We calculated the density and density of states near the Fermi level of 6 crystals of three elements with PBE+D3(BJ) as implemented in GPAW, and the table that follows reports the values obtained.

```
crystal   structure  density (g/cm³)  DOS within 0.2 eV of the Fermi level (states/eV per atom)
Ir2TeSe3       P3m1            9.896                                                      0.720
VPC2         P6_3mc            4.249                                                      0.660
KZn2Al2      I4/mmm            3.478                                                      0.476
Tl2BiSb      P4/mmm           10.468                                                      0.465
GaSbCl        P-3m1            5.114                                                      0.345
ZnCu2P2      I4/mmm            5.916                                                      0.311
```

Of all the crystals listed, Tl2BiSb shows the highest density (10.468 g/cm³) and KZn2Al2 the lowest (3.478 g/cm³). Sorting the crystals by density does not bring their density of states near the Fermi level into any recognizable order.